I have now computed density of states near the Fermi level, Fermi velocity, degree of spin polarisation near the Fermi level and maximum atomic spin moment for 8 crystals of space group R-3m with LDA (VWN), running FLEUR MaX-R8.1, and the results are collected in the following table. All structures were relaxed beforehand with PBEsol, and I kept them fixed for the calculations reported here.

| crystal | DOS within 0.2 eV of the Fermi level (states/eV per atom) | mean Fermi velocity (×10⁵ m/s) | degree of spin polarisation (%) | max. spin moment of an atom (μB) |
|---|---|---|---|---|
| Co3Pd | 1.14 | 2.970 | 69.63 | 1.740 |
| FeCoNi2 | 1.13 | 2.915 | 58.10 | 2.238 |
| MgCoO2 | 0.67 | 1.321 | 100.00 | 2.552 |
| CoIr | 1.38 | 4.077 | 3.09 | 1.170 |
| FePt | 0.80 | 4.270 | 46.13 | 2.832 |
| NiPd | 1.67 | 2.859 | 73.19 | 0.778 |
| FeCo | 1.80 | 2.504 | 15.86 | 1.797 |
| CoRh | 1.61 | 3.570 | 6.98 | 1.586 |

Among these results, NiPd has the smallest maximum atomic spin moment (0.778 μB) and FePt the largest maximum atomic spin moment (2.832 μB). I see a general tendency for a higher density of states near the Fermi level to go with a smaller maximum atomic spin moment. The trend fails for FeCo and CoIr. FeCo leads in density of states near the Fermi level, 1.80 states/eV per atom to 1.38 states/eV per atom, and yet its maximum atomic spin moment of 1.797 μB is larger than the 1.170 μB of CoIr. I split the table: the mean maximum atomic spin moment is 2.289 μB for the 3 crystals that contain iron and 1.565 μB for the remaining ones.